## Table: density of states near the Fermi level, distance to the site's neighbours and change in volume per atom for point defects in crystals that contain germanium

We calculate density of states near the Fermi level, distance to the site's neighbours and change in volume per atom for 8 point defects in crystals that contain germanium with PBEsol, using the unnamed plane-wave code, and list them below.

```
crystal      crystal structure                                             defect  DOS within 0.4 eV of the Fermi level (states/eV per atom)  mean distance to neighbours (Å)  change in volume (%)
Ti2SiGe                   C2/m                                             20% As                                                      0.620                            2.833                  1.52
Pd2Pt2Si3Ge                 Pm  8.33% Bi, −1.6% biaxial strain in the (001) plane                                                      0.319                            2.830                  3.25
GeSn                      P3m1                                           6.25% Bi                                                      0.193                            2.823                  1.21
V3Ge                     Pm-3n                                           4.17% Mo                                                      1.234                            2.754                  0.57
Si5Ge5Pb2                 P3m1                         Bi-doped, cell of 36 atoms                                                      0.174                            2.623                  0.58
Ge11Sn5                   Pmm2                                           4.55% As                                                      0.129                            2.603                  0.82
BaCo2Ge2                I4/mmm                                             10% Zn                                                      0.681                            2.424                  1.42
Si3GeSn2C4                 R3m                          P-doped, cell of 30 atoms                                                      0.156                            2.374                  3.82
```

The change in volume per atom ranges from 0.57 % for V3Ge with 4.17% Mo to 3.82 % for P-doped Si3GeSn2C4. Sorted by density of states near the Fermi level, the crystals show no clear pattern in change in volume per atom. The 4 crystals that contain silicon have a mean change in volume per atom of 2.29 %, the rest 1.00 %.